**A comparison of density of states near the Fermi level and Fermi velocity among crystals of the CsCl type**

Here we give the density of states near the Fermi level and Fermi velocity for 10 crystals of the CsCl type. These are calculated values, obtained with LDA in Elk. The atomic positions and cell shapes had already been relaxed with PBE, not with the method used for these calculations. Mean atomic masses were not computed in this study but derived from the formulas.

| crystal | DOS within 0.2 eV of the Fermi level (states/eV per atom) | mean atomic mass (u) | mean Fermi velocity (×10⁵ m/s) |
|---|---|---|---|
| MnSi | 0.978 | 42 | 3.96 |
| YZn | 1.177 | 77 | 2.90 |
| NiSi | 0.333 | 43 | 6.89 |
| CoSi | 0.975 | 44 | 2.57 |
| ZnAg | 0.245 | 87 | 15.05 |
| NbMo | 0.581 | 94 | 8.43 |
| ScCu | 0.713 | 54 | 4.63 |
| ScAg | 0.880 | 76 | 4.18 |
| MgCd | 0.354 | 68 | 13.20 |
| LaZn | 1.075 | 102 | 4.04 |

The Fermi velocity ranges from 2.57 ×10⁵ m/s for CoSi to 15.05 ×10⁵ m/s for ZnAg. Where the Fermi velocity is higher, the density of states near the Fermi level is usually lower. LaZn goes against the trend when set beside CoSi. Its Fermi velocity is higher, 4.04 ×10⁵ m/s against 2.57 ×10⁵ m/s, while its density of states near the Fermi level is higher, 1.075 states/eV per atom against 0.975 states/eV per atom.